# Lattice parameter c and density of crystals of space group I-4 that contain tellurium

The table below lists the lattice parameter c and density of 11 crystals of space group I-4 that contain tellurium, calculated with PBEsol in CP2K 2026.2. The mean atomic mass is not a result of the calculations. It follows directly from the chemical formula.

| crystal | c (Å) | density (g/cm³) | mean atomic mass (u) |
|---|---|---|---|
| Li2AlInTe4 | 12.2794 | 4.388 | 83.26 |
| LiZnPTe4 | 10.3276 | 4.753 | 87.67 |
| ZnCu2GeTe4 | 12.0177 | 5.895 | 96.94 |
| AlInCu2Te4 | 12.2578 | 5.594 | 97.41 |
| AlGaAg2Te4 | 12.2118 | 5.544 | 102.86 |
| Li2SnPbTe4 | 13.4997 | 4.831 | 106.27 |
| Cu2SnPbTe4 | 12.6127 | 6.049 | 120.43 |
| LiCuHgPbTe4 | 12.4710 | 6.319 | 123.58 |
| ZnAu2GeTe4 | 12.3346 | 7.220 | 130.29 |
| Ag2SnPbTe4 | 13.5807 | 5.913 | 131.51 |
| Au2SnPbTe4 | 13.4305 | 7.022 | 153.78 |

- The lattice parameter c is largest for Ag2SnPbTe4 and smallest for LiZnPTe4, at 13.5807 Å and 10.3276 Å respectively.
- Crystals with a higher mean atomic mass tend to have a larger lattice parameter c as well.
- The trend does not hold for every pair. ZnAu2GeTe4 has the higher mean atomic mass (130.29 u against 106.27 u), yet its lattice parameter c is smaller than that of Li2SnPbTe4 (12.3346 Å against 13.4997 Å).
- A further exception is ZnCu2GeTe4. Its mean atomic mass is higher than that of Li2AlInTe4 (96.94 u against 83.26 u), yet its lattice parameter c is smaller (12.0177 Å against 12.2794 Å).
- In the series Cu2SnPbTe4 12.6127 Å, Ag2SnPbTe4 13.5807 Å, Au2SnPbTe4 13.4305 Å, one element moves down a group of the periodic table, but the lattice parameter c does not change in one direction throughout.